## Calculated Young's modulus, mean nearest-neighbour distance and transverse speed of sound for crystals of three elements

This table covers Young's modulus, mean nearest-neighbour distance and transverse speed of sound for 17 crystals of three elements. The numbers come from calculations. They were run in SevenNet with SevenNet-0+D3(BJ).

```
crystal,structure,Young's modulus (GPa),mean nearest-neighbour distance (Å),transverse speed of sound (km/s)
CdSe3C,R-3c,25,2.045,1.3
In6BSb7,R3,28,2.617,1.3
Al2InSb3,Imm2,40,2.692,1.7
TiSiO4,P2,40,1.681,2.7
Al4BiSb3,P-4m2,45,2.675,1.9
MgMnS2,P-4m2,47,2.401,2.5
BaLiCl3,cubic perovskite,49,2.632,2.3
In5As4P,R3m,55,2.608,1.9
Al2InAs3,Imm2,65,2.478,2.4
Al3Ga4As7,C2,78,2.451,2.5
SiCO4,C222_1,128,1.433,4.5
ZnSnN2,P2_1/c,130,2.037,2.8
BaSnO3,cubic perovskite,211,2.253,3.5
AlInO3,R3c,223,1.938,3.8
SiSn3O8,P2,227,1.910,3.7
YAlO3,Imma,232,1.964,4.1
Si6GeC7,R3m,305,1.889,5.7
```

The Young's modulus tends to follow the transverse speed of sound. Crystals whose transverse speed of sound is higher mostly have a Young's modulus that is higher. Not every pair fits. TiSiO4 has the higher transverse speed of sound, 2.7 km/s compared with 1.9 km/s for In5As4P. Its Young's modulus, 40 GPa, is lower than the 55 GPa of In5As4P. Averages help here. The 4 crystals that contain silicon reach a mean transverse speed of sound of 4.2 km/s. The rest give a mean of 2.5 km/s.